### Computed densities of states near the Fermi level of crystals of three elements

Here are 15 crystals of three elements with their densities of states near the Fermi level. None of these numbers were measured. They come from LDA calculations run in SIESTA. The atom positions and cell shapes come from an earlier relaxation with rev-vdW-DF2. The mean atomic mass is not a calculated result. It follows directly from each formula.

```json
[
  {"crystal": "AlBAs2 (C2/m)", "DOS within 0.2 eV of the Fermi level (states/eV per atom)": 0.110, "mean atomic mass (u)": 47},
  {"crystal": "KGaO2 (P4/mmm)", "DOS within 0.2 eV of the Fermi level (states/eV per atom)": 0.170, "mean atomic mass (u)": 35},
  {"crystal": "Si5SnC4 (R3m)", "DOS within 0.2 eV of the Fermi level (states/eV per atom)": 0.203, "mean atomic mass (u)": 31},
  {"crystal": "Si4GeC3 (P3m1)", "DOS within 0.2 eV of the Fermi level (states/eV per atom)": 0.216, "mean atomic mass (u)": 28},
  {"crystal": "CuSn3O4 (P4mm)", "DOS within 0.2 eV of the Fermi level (states/eV per atom)": 0.224, "mean atomic mass (u)": 60},
  {"crystal": "MoSnS4 (P3m1)", "DOS within 0.2 eV of the Fermi level (states/eV per atom)": 0.226, "mean atomic mass (u)": 57},
  {"crystal": "GeSn2C3 (P3m1)", "DOS within 0.2 eV of the Fermi level (states/eV per atom)": 0.241, "mean atomic mass (u)": 58},
  {"crystal": "GePb4C3 (P3m1)", "DOS within 0.2 eV of the Fermi level (states/eV per atom)": 0.282, "mean atomic mass (u)": 117},
  {"crystal": "GePb2C3 (P3m1)", "DOS within 0.2 eV of the Fermi level (states/eV per atom)": 0.290, "mean atomic mass (u)": 87},
  {"crystal": "NbWSe4 (P-6m2)", "DOS within 0.2 eV of the Fermi level (states/eV per atom)": 0.468, "mean atomic mass (u)": 99},
  {"crystal": "NbMoTe4 (P-6m2)", "DOS within 0.2 eV of the Fermi level (states/eV per atom)": 0.563, "mean atomic mass (u)": 117},
  {"crystal": "FeSbTe4 (P2/m)", "DOS within 0.2 eV of the Fermi level (states/eV per atom)": 0.604, "mean atomic mass (u)": 115},
  {"crystal": "ReMoTe4 (R3m)", "DOS within 0.2 eV of the Fermi level (states/eV per atom)": 0.660, "mean atomic mass (u)": 132},
  {"crystal": "MoAsI (P-6m2)", "DOS within 0.2 eV of the Fermi level (states/eV per atom)": 0.927, "mean atomic mass (u)": 99},
  {"crystal": "NbTeSe (P6_3mc)", "DOS within 0.2 eV of the Fermi level (states/eV per atom)": 1.025, "mean atomic mass (u)": 100}
]
```

At the top for density of states near the Fermi level stands NbTeSe, with 1.025 states/eV per atom. At the bottom stands AlBAs2, with 0.110 states/eV per atom. Crystals with a higher density of states near the Fermi level mostly have a higher mean atomic mass as well. The rule is not strict, though. MoAsI and GePb4C3 go against the trend. The density of states near the Fermi level is 0.927 states/eV per atom for MoAsI and 0.282 states/eV per atom for GePb4C3. But the mean atomic mass is 99 u for MoAsI and 117 u for GePb4C3, so it is lower for MoAsI. Split the table in two. The 4 crystals that contain tellurium average 0.713 states/eV per atom in density of states near the Fermi level, the rest 0.305 states/eV per atom.